## Maximum atomic spin moment and maximum gap near the Fermi level for a set of point defects in crystals that contain silicon

The maximum atomic spin moment and maximum gap near the Fermi level in the following table are calculated values. They were obtained with HSE06 in VASP for 9 point defects in crystals that contain silicon. Before these calculations, the structures had been relaxed with another method, r2SCAN.

```
crystal     crystal structure                                      defect  max. spin moment of an atom (μB)  max. gap near the Fermi level (eV)
Li2SiO3                Cmc2_1                   B-doped, cell of 36 atoms                               0.4                                4.81
In2Si2O7                 C2/m                  As-doped, cell of 44 atoms                               0.4                                1.97
CaLi2SiO4               I-42m         Ca-on-Li antisite, cell of 32 atoms                               0.4                                6.19
Tl2HgSiTe4              I-42m            H interstitial, cell of 33 atoms                               0.3                                0.42
SiO2                 P4_2/mnm                  Na-doped, cell of 48 atoms                               0.3                                6.24
Hf3Si3N8                   C2   N vacancy (site 3 of 4), cell of 27 atoms                               0.3                                1.50
Hf2Si3C5                  R3m                  Ta-doped, cell of 30 atoms                               0.2                                0.43
Si                    diamond                                    1.85% Al                               0.0                                0.88
Si11Ge3                    Cm  Ge vacancy (site 3 of 3), cell of 55 atoms                               0.0                                0.40
```

Of all crystals in the table, Na-doped SiO2 has the largest maximum gap near the Fermi level (6.24 eV), and the Ge vacancy in Si11Ge3 has the smallest maximum gap near the Fermi level (0.40 eV). The maximum atomic spin moment and the maximum gap near the Fermi level tend to move together in this table, although not every pair of crystals follows the pattern. One exception is As-doped In2Si2O7, whose maximum atomic spin moment of 0.4 μB is larger than the 0.3 μB of Na-doped SiO2, whilst its maximum gap near the Fermi level, 1.97 eV, is smaller than 6.24 eV. The 4 crystals that contain oxygen have a mean maximum gap near the Fermi level of 4.80 eV, the others one of 0.73 eV.